**Tabulated longitudinal speed of sound and elastic constant C44 of crystals of two elements**

Listed below are 15 crystals of two elements together with their longitudinal speed of sound and elastic constant C44. These values were obtained from MACE-MPA-0 calculations in MACE.

\begin{tabular}{lrrr}
\hline
crystal & structure & longitudinal speed of sound (km/s) & C44 (GPa) \\
\hline
V2O3 & R-3c & 7.6 & 66.57 \\
Fe3Co2 & I4/mmm & 6.6 & 143.02 \\
V7Co & I4/mmm & 6.5 & 45.78 \\
PtRu5 & P-3m1 & 6.4 & 157.04 \\
AlAs & zinc blende & 6.1 & 48.63 \\
Mg2Co & P6\_222 & 5.3 & 16.52 \\
ScSe & rock salt & 4.9 & 20.85 \\
NdS & rock salt & 4.6 & 19.72 \\
InRh & CsCl type & 4.4 & 75.25 \\
Si3Pb & P-4m2 & 4.2 & 25.63 \\
EuS & rock salt & 4.1 & 28.31 \\
MgTe & NiAs type & 4.1 & 18.57 \\
RbF & rock salt & 3.3 & 9.62 \\
LaNd & R-3m & 2.8 & 15.80 \\
CaPb3 & Cu3Au type & 2.5 & 18.34 \\
\hline
\end{tabular}

The elastic constant C44 ranges from 9.62 GPa for RbF to 157.04 GPa for PtRu5. As a rule, though not without exceptions, the crystals with the higher longitudinal speed of sound are also those with the higher elastic constant C44.

The tendency is not followed by Mg2Co and EuS. Here Mg2Co has the higher longitudinal speed of sound, 5.3 km/s compared with 4.1 km/s, while its elastic constant C44 of 16.52 GPa is lower than the value of 28.31 GPa for EuS. A close match in longitudinal speed of sound does not imply a close match in elastic constant C44. The longitudinal speed of sound of Fe3Co2 is 6.6 km/s and that of V7Co is 6.5 km/s, while the corresponding elastic constants C44 are 143.02 GPa and 45.78 GPa.